Work function and net spin moment per atom of films that contain manganese

Using SIESTA 5.4.2 with LDA, we obtained the work function and net spin moment per atom of 10 films that contain manganese, listed in the table below. Before these calculations, all structures were relaxed with a different method, PBEsol.

\begin{tabular}{lrrrr}
\hline
crystal & crystal structure & film & work function (eV) & net moment per atom (μB) \\
\hline
YMnAl(100) & P4/nmm & 10.5 Å & 3.4 & 0.795 \\
MnCo2O3(001) & – & 12 Å, Mn at the surface & 3.8 & 1.607 \\
MnSe2(001) & Pa-3 & 11.6 Å & 5.0 & 0.670 \\
KMnFeAs2(110) & Cmme & 9.7 Å & 3.7 & 0.652 \\
MnZn2Au(110) & P4/mmm & 7.8 Å & 4.6 & 0.788 \\
MnRh2Sn(110) & Heusler & 4.4 Å & 4.7 & 1.089 \\
MnZnCdTe3(010) & Imm2 & 6.6 Å & 4.8 & 0.822 \\
Mn5Al3Co10Sn2(110) & – & 10 Å, Sn at the surface & 4.6 & 0.957 \\
MnFe2(001) & Fmmm & 11.9 Å & 4.9 & 1.677 \\
CaMn2Sb2(11-20) & P-3m1 & 6.3 Å & 3.8 & 1.195 \\
\hline
\end{tabular}

The net spin moment per atom and the work function show no clear relation in this table. The net spin moment per atom barely separates YMnAl(100) (0.795 μB) from MnZn2Au(110) (0.788 μB), while the work function does: 3.4 eV against 4.6 eV.